## Calculated density, mean nearest-neighbour distance and formation energy of crystals of three elements

In MACE, with MACE-MPA-0, the density, mean nearest-neighbour distance and formation energy were calculated for 16 crystals of three elements, and the table reports the results. The mean atomic mass is not a calculated result but follows from the formula.

| crystal | structure | mean atomic mass (u) | density (g/cm³) | mean nearest-neighbour distance (Å) | formation energy (eV/atom) |
|---|---|---|---|---|---|
| Li6MnCl8 | Fm-3m | 25.35 | 2.23 | 2.5664 | -1.776 |
| LiZnH2 | P4/mmm | 18.58 | 3.24 | 1.9321 | -0.024 |
| AlGa2P3 | Cm | 43.23 | 3.42 | 2.3839 | -0.491 |
| SnC3O8 | C2 | 23.56 | 3.95 | 1.4209 | -1.148 |
| ScAl3N4 | Pm-3m | 22.74 | 4.00 | 2.1143 | -1.270 |
| Y2Ge2O7 | C2/c | 39.55 | 4.53 | 1.8570 | -2.767 |
| CaZn5O6 | P31m | 38.58 | 4.86 | 2.0164 | -1.802 |
| Zn3SiO5 | P4/nmm | 33.80 | 5.10 | 1.8119 | -1.940 |
| SnAsO4 | I-4m2 | 42.94 | 5.32 | 2.0369 | -1.394 |
| GaHO2 | Pnnm | 25.68 | 5.34 | 1.4116 | -1.700 |
| Na2WSe4 | P-62m | 77.96 | 5.43 | 2.6738 | -0.522 |
| BaTiO3 | Amm2 | 46.64 | 5.74 | 2.0700 | -3.232 |
| GeSnTe2 | P4/mmm | 111.63 | 6.20 | 3.1039 | -0.182 |
| TiNi4Si3 | R3 | 45.86 | 6.45 | 2.3691 | -0.489 |
| In3AgAu | C2 | 129.86 | 9.12 | 2.8814 | -0.076 |
| LiTa2Au | Pmmm | 141.45 | 14.29 | 2.6757 | 0.182 |

Of all entries, LiTa2Au shows the highest density and Li6MnCl8 the lowest, with 14.29 g/cm³ and 2.23 g/cm³ respectively. Where the mean atomic mass is higher, the density is usually higher too. With a mean atomic mass of 43.23 u, AlGa2P3 exceeds GaHO2 (25.68 u) in this respect, yet the density of AlGa2P3, 3.42 g/cm³, is lower than that of GaHO2, 5.34 g/cm³. More room per atom explains the result. With a volume per atom of 20.96 Å³ against 7.98 Å³ for GaHO2, AlGa2P3 is less dense even though its atoms are heavier.